For 10 point defects in crystals that contain germanium, the table gives the maximum atomic spin moment and gap between filled and empty levels that PBE calculations in CP2K 2026.2 yield. PBEsol provides the relaxed crystal structures that these calculations start from.

\begin{tabular}{lrrrr}
\hline
crystal & crystal structure & defect & max. spin moment of an atom (μB) & gap between filled and empty levels (eV) \\
\hline
Ge2SnN4 & R3m & Ga-doped, cell of 28 atoms & 0.12 & 0.00 \\
Ge2SiN4 & I-42d & Ga-doped, cell of 28 atoms & 0.12 & 0.00 \\
Si5Ge6Sn & P3m1 & Ge vacancy (site 5 of 6), cell of 35 atoms & 0.00 & 0.00 \\
Si6Ge5Sn & P3m1 & Mn-doped, cell of 36 atoms & 3.60 & 0.02 \\
Zn2GeO4 & I-42d & Ge vacancy, cell of 27 atoms & 0.86 & 0.42 \\
Si3Ge3N8 & R3 & 6.25\% C & 0.72 & 1.07 \\
HfGeO4 & I4\_1/a & Hf vacancy, cell of 23 atoms & 0.01 & 0.00 \\
Ge3N4 & P6\_3/m & 12.5\% C & 0.83 & 0.23 \\
Ge3Sn3N8 & Pm & Sn vacancy (site 1 of 3), cell of 27 atoms & 0.96 & 0.15 \\
SiGe3 & P3m1 & Ge vacancy (site 8 of 9), cell of 47 atoms & 0.00 & 0.00 \\
\hline
\end{tabular}

As a rule, the maximum atomic spin moment is larger where the gap between filled and empty levels is larger. Si3Ge3N8 with 6.25% C runs against this tendency: its gap between filled and empty levels is larger than that of Mn-doped Si6Ge5Sn (1.07 eV against 0.02 eV), yet its maximum atomic spin moment is smaller (0.72 μB against 3.60 μB).